# Crystals of two elements and their calculated density of states near the Fermi level and Fermi velocity

The table below lists the density of states near the Fermi level and Fermi velocity of 12 crystals of two elements, all calculated with LDA in FLEUR. The atomic positions and cell shapes had already been relaxed with PBEsol before the present calculations.

| crystal | structure | DOS within 0.2 eV of the Fermi level (states/eV per atom) | mean Fermi velocity (×10⁵ m/s) |
|---|---|---|---|
| Al3Pt | C2/m | 0.33 | 8.1 |
| Au3Pd | Cu3Au type | 0.36 | 8.8 |
| GeSn | I-4m2 | 0.43 | 12.6 |
| SrPb | Cmcm | 0.44 | 4.5 |
| AgO | P4_2/mmc | 0.44 | 3.6 |
| Pt2Si | antifluorite | 0.58 | 5.0 |
| SrMg | CsCl type | 0.86 | 4.6 |
| Cr2Tl | I4/mmm | 0.94 | 2.9 |
| MgPd3 | Cu3Au type | 0.96 | 3.3 |
| FeNi3 | R-3m | 1.37 | 2.5 |
| Sc3In | Cu3Au type | 1.75 | 1.8 |
| PrAs | rock salt | 6.28 | 0.3 |

The density of states near the Fermi level and the Fermi velocity run roughly against each other: a higher density of states near the Fermi level usually comes with a lower Fermi velocity. GeSn and Al3Pt go against this trend. GeSn has the higher density of states near the Fermi level of the two (0.43 states/eV per atom against 0.33 states/eV per atom), yet its Fermi velocity, 12.6 ×10⁵ m/s, is higher than that of Al3Pt, 8.1 ×10⁵ m/s. One more exception involves SrMg and AgO. If we compare the two, the density of states near the Fermi level of SrMg is higher, 0.86 states/eV per atom against 0.44 states/eV per atom. Its Fermi velocity, however, is higher: 4.6 ×10⁵ m/s for SrMg and 3.6 ×10⁵ m/s for AgO.